The table lists the lattice parameter c, lattice parameter b, band gap and mean nearest-neighbour distance of 9 crystals of space group P2, calculated with optB88-vdW in CP2K 2026.2.

| crystal | c (Å) | b (Å) | band gap (eV) | mean nearest-neighbour distance (Å) |
|---|---|---|---|---|
| ZrHfCl8 | 6.270 | 7.3301 | 3.5 | 2.39 |
| ZrHfBr4Cl4 | 6.406 | 7.6216 | 2.8 | 2.47 |
| HfTiWSi6 | 4.809 | 6.6108 | 0.0 | 2.57 |
| ScTaCl8 | 6.181 | 7.2260 | 2.0 | 2.34 |
| ZrHfBr8 | 6.659 | 7.7714 | 2.7 | 2.55 |
| Ge3SnO8 | 4.977 | 5.5333 | 1.1 | 1.91 |
| HfTiCl8 | 6.116 | 7.1874 | 2.2 | 2.32 |
| TiNbWSi6 | 4.770 | 6.5492 | 0.0 | 2.55 |
| ZrTiWSi6 | 4.829 | 6.6360 | 0.0 | 2.57 |

The lattice parameter b ranges from 5.5333 Å for Ge3SnO8 to 7.7714 Å for ZrHfBr8. As a rule, the crystals with the larger lattice parameter c are also those whose lattice parameter b is larger. One counterexample is Ge3SnO8, whose lattice parameter c of 4.977 Å is larger than that of HfTiWSi6 (4.809 Å), although its lattice parameter b, 5.5333 Å, is smaller than the 6.6108 Å of HfTiWSi6. The 5 crystals that contain hafnium have a mean lattice parameter b of 7.3043 Å, compared with 6.4861 Å for the others.